Here we look at 10 crystals of space group R3m. Their effective hole mass, volume per atom and effective electron mass were calculated with PBE, using VASP, and are given in the table.

```
crystal     hole mass (mₑ)  volume per atom (Å³)  electron mass (mₑ)
YScGa2N4              0.48                  11.5                 0.3
Al3GaInN5             0.68                  11.9                 0.2
Mg2Zn2GeO5            3.93                  13.1                 0.3
MgZn3CdO5             0.61                  13.2                 0.1
Mg5Zn3S8              0.96                  17.6                 0.4
Al3In4P7              0.23                  23.9                 0.1
Al2In3P5              0.23                  24.1                 0.1
Al2In2AsP3            0.21                  24.2                 0.1
Mg7Te5Se2             0.55                  32.2                 0.2
Sr2IBrCl2             1.56                  35.6                 0.4
```

Of all the crystals in the table, Sr2IBrCl2 has the largest volume per atom (35.6 Å³) and YScGa2N4 the smallest (11.5 Å³). For these crystals, the effective hole mass does not follow the volume per atom in any obvious way. We split the table into the 3 crystals that contain zinc and the others. The mean volume per atom is 14.6 Å³ for the first group and 23.3 Å³ for the second.